For 8 point defects in crystals that contain cadmium, I calculated the distance to the site's neighbours and change in volume per atom with MACE-MPA-0+D3(BJ), using MACE. The values are collected below.

| crystal | crystal structure | defect | mean distance to neighbours (Å) | change in volume (%) |
|---|---|---|---|---|
| Zn3Cd2O5 | Cm | S-doped, cell of 30 atoms | 2.40 | 2.37 |
| Cd2HgS3 | I-4m2 | Au-doped, cell of 30 atoms | 2.48 | -0.86 |
| Zn3CdS4 | P-43m | Sb-doped, cell of 32 atoms | 2.66 | 1.21 |
| ZnCd2SeS2 | Imm2 | 10% In | 2.50 | -0.07 |
| Cd3SeS2 | P3m1 | 16.7% Cl | 2.76 | -0.11 |
| MgZnCdO3 | Cm | Br-doped, cell of 24 atoms | 2.56 | 6.96 |
| ScInCdO4 | R3m | Zr-doped, cell of 28 atoms | 2.18 | 0.08 |
| Cd4Hg2SeS5 | P3m1 | Bi-doped, cell of 36 atoms | 2.81 | 1.00 |

Comparing the distance to the site's neighbours with the change in volume per atom across the table, no consistent relation emerges.